The table covers 16 sheets that contain tin. Its columns give the electron affinity, minimum direct gap, mean nearest-neighbour distance and ionisation energy. Every value comes from a calculation with r2SCAN in VASP 6.6.1.

```
crystal     electron affinity (eV)  minimum direct gap (eV)  mean nearest-neighbour distance (Å)  ionisation energy (eV)
Pt2SnSe6                     4.490                      1.6                               2.5330                   5.753
ZrHfSn2Se8                   5.248                      1.3                               2.6719                   6.205
PtSnTe4                      4.795                      0.7                               2.7450                   5.013
TiSn3S8                      5.968                      1.3                               2.5193                   6.807
HfSn2Se6                     5.564                      1.2                               2.6938                   6.229
HfSnS4                       6.210                      1.4                               2.5470                   6.934
GeSn2S6                      5.326                      1.9                               2.4606                   6.976
ZrSn2Se3S3                   5.709                      1.2                               2.5934                   6.459
HfSn3S8                      5.772                      1.6                               2.5600                   6.961
SnTe                         3.259                      1.0                               2.9067                   4.273
SnAsSe                       4.024                      2.1                               2.5142                   6.070
GeSnSe4                      5.602                      0.7                               2.6030                   6.112
Pt2SnS6                      4.700                      2.1                               2.4075                   6.437
TiSn2S6                      6.255                      0.9                               2.4931                   7.077
Sc2Sn2S5                     5.436                      1.1                               2.6883                   5.752
PtSnSe4                      4.725                      1.5                               2.5539                   5.779
```

Where the electron affinity is larger, the ionisation energy is mostly higher too. Check Sc2Sn2S5 and Pt2SnS6 for yourself. Sc2Sn2S5 has the larger electron affinity (5.436 eV, against 4.700 eV for Pt2SnS6), yet its ionisation energy (5.752 eV) is lower than that of Pt2SnS6 (6.437 eV). Another counterexample is PtSnTe4 compared with SnAsSe. PtSnTe4 has the larger electron affinity (4.795 eV vs. 4.024 eV). Its ionisation energy is lower (5.013 eV vs. 6.070 eV). For TiSn2S6, the ionisation energy is 7.077 eV. No other crystal here reaches that. At the other end stands SnTe, with 4.273 eV.